Volume per atom and minimum optical phonon frequency for crystals that contain oxygen, as calculated

Here we collect 9 crystals that contain oxygen together with their volume per atom and minimum optical phonon frequency. Every value was calculated with PET-MAD-S 1.6, using UPET.

\begin{tabular}{lrr}
\hline
crystal & volume per atom (Å³) & min. optical phonon at Γ (cm⁻¹) \\
\hline
Ca4BiPO (I4mm) & 24.304 & 81 \\
Ta2NbBiO10 (Amm2) & 17.578 & 40 \\
CrW2O9 (Cmmm) & 14.183 & -685 \\
CoPtSeO (R3m) & 13.632 & 105 \\
LiGePO4 (I-4) & 13.544 & -110 \\
WSO6 (P42\_12) & 13.522 & -582 \\
MoSeO6 (Cmmm) & 13.153 & -187 \\
TiRu2WO8 (P2/m) & 10.723 & 81 \\
InSi2PO8 (I-4m2) & 9.641 & -383 \\
\hline
\end{tabular}

The volume per atom and the minimum optical phonon frequency do not appear to be related in any clear way here. Although CoPtSeO and WSO6 are nearly equal in volume per atom, at 13.632 Å³ and 13.522 Å³, they differ clearly in minimum optical phonon frequency, at 105 cm⁻¹ and -582 cm⁻¹.

Negative entries in this phonon table should not be read as ordinary frequencies. They mark imaginary frequencies, and an imaginary frequency tells us that the structure is not stable in the form given.